The table gives band gaps of 11 crystals that contain boron. These are calculated values, obtained with HSE06 in VASP 6.6.1. The input structures had already been relaxed using PBE+D3(BJ). The mean atomic mass is not a calculated result. It follows from the formula.

```
crystal              mean atomic mass (u)  band gap (eV)
AlB5N6 (P-62m)                         14           4.68
AlGaBN3 (P6_3mc)                       25           2.83
AlGaBAs3 (P6_3mc)                      55           0.00
Al2B2SbAsN2 (Pmm2)                     38           0.62
InB6Sb7 (Fmm2)                         74           0.00
B4AsN3 (P-6m2)                         20           0.44
AlBAsN (P-6m2)                         32           1.00
B2PN (Pmm2)                            17           1.05
InB6N7 (Fmm2)                          20           4.14
Al3B3SbP2N3 (P-62m)                    28           0.00
AlB5As6 (P-6m2)                        44           0.83
```

The 3 crystals that contain antimony have a mean band gap of 0.21 eV. The others average 1.87 eV. Sorting by band gap roughly reverses the order by mean atomic mass. A larger band gap mostly means a lower mean atomic mass. Compare AlBAsN and B4AsN3. Band gap: 1.00 eV and 0.44 eV. Mean atomic mass: 32 u and 20 u. So AlBAsN has the larger band gap but the higher mean atomic mass.